Here are 18 crystals of space group P4/nmm with their volume per atom and formation energy. Every value comes from a PET-OMAD-S calculation run in UPET 0.3.1.

```json
[
  {"crystal": "HfTiN2", "volume per atom (Å³)": 10.486, "formation energy (eV/atom)": -1.93},
  {"crystal": "RuWN", "volume per atom (Å³)": 11.385, "formation energy (eV/atom)": -0.19},
  {"crystal": "TaRuN", "volume per atom (Å³)": 11.755, "formation energy (eV/atom)": -0.73},
  {"crystal": "NbAlN", "volume per atom (Å³)": 13.007, "formation energy (eV/atom)": -0.70},
  {"crystal": "YInN2", "volume per atom (Å³)": 13.480, "formation energy (eV/atom)": -0.87},
  {"crystal": "Be2CdGe2", "volume per atom (Å³)": 15.302, "formation energy (eV/atom)": 0.25},
  {"crystal": "HfPdSiP", "volume per atom (Å³)": 15.506, "formation energy (eV/atom)": -0.78},
  {"crystal": "HfVSi", "volume per atom (Å³)": 15.566, "formation energy (eV/atom)": -0.77},
  {"crystal": "PdWGe", "volume per atom (Å³)": 15.714, "formation energy (eV/atom)": -0.04},
  {"crystal": "Ti2Pd", "volume per atom (Å³)": 15.787, "formation energy (eV/atom)": -0.34},
  {"crystal": "ZrSiSe", "volume per atom (Å³)": 17.954, "formation energy (eV/atom)": -1.19},
  {"crystal": "LaAl2Ag", "volume per atom (Å³)": 20.706, "formation energy (eV/atom)": -0.21},
  {"crystal": "LaCu2Sn2", "volume per atom (Å³)": 20.794, "formation energy (eV/atom)": -0.48},
  {"crystal": "SiSnSe", "volume per atom (Å³)": 21.708, "formation energy (eV/atom)": 0.02},
  {"crystal": "NaZnSb", "volume per atom (Å³)": 23.807, "formation energy (eV/atom)": -0.29},
  {"crystal": "LaAgPb2", "volume per atom (Å³)": 26.716, "formation energy (eV/atom)": -0.38},
  {"crystal": "Pb2SeS", "volume per atom (Å³)": 27.101, "formation energy (eV/atom)": -0.53},
  {"crystal": "SrSnP", "volume per atom (Å³)": 27.720, "formation energy (eV/atom)": -0.77}
]
```

Knowing the formation energy of a crystal here tells you little about its volume per atom. No crystal in the table exceeds the volume per atom of SrSnP, at 27.720 Å³, and none falls below that of HfTiN2, at 10.486 Å³. Take HfPdSiP and SrSnP. Their formation energies are almost equal, at -0.78 eV/atom and -0.77 eV/atom, while their volumes per atom, at 15.506 Å³ and 27.720 Å³, are clearly different. On average, the volume per atom is 12.023 Å³ for the 5 crystals that contain nitrogen and 20.337 Å³ for the others.